This table collects 9 vanadium-doped crystals together with their density of states near the Fermi level, change in volume per atom and substitution energy. The values come from calculations with r2SCAN, run in the unnamed plane-wave code.

```
crystal   crystal structure                     defect  DOS within 0.4 eV of the Fermi level (states/eV per atom)  change in volume (%)  substitution energy (eV)
Ti2MoSi6               C222  V-doped, cell of 36 atoms                                                       0.30                -0.466                     0.126
NbB2                 P6/mmm  V-doped, cell of 54 atoms                                                       0.34                -0.749                     0.232
TiTaSi4                F222  V-doped, cell of 36 atoms                                                       0.29                -0.713                     0.670
TaNbC2                 R-3m  V-doped, cell of 28 atoms                                                       0.32                -1.014                     0.471
WB2                P6_3/mmc  V-doped, cell of 48 atoms                                                       0.26                -0.585                    -1.380
MoN                 WC type  V-doped, cell of 36 atoms                                                       0.54                -0.835                    -2.039
TiTaNbC3               P3m1  V-doped, cell of 24 atoms                                                       0.34                -1.551                     0.645
TiAlCu2             Heusler  V-doped, cell of 32 atoms                                                       0.43                -0.253                     1.023
HfTi7Si8                 Pm  V-doped, cell of 32 atoms                                                       0.38                -0.779                     0.860
```

The change in volume per atom runs from -1.551 % for V-doped TiTaNbC3 up to -0.253 % for V-doped TiAlCu2. For this set of crystals, there is no clear link between the density of states near the Fermi level and the change in volume per atom.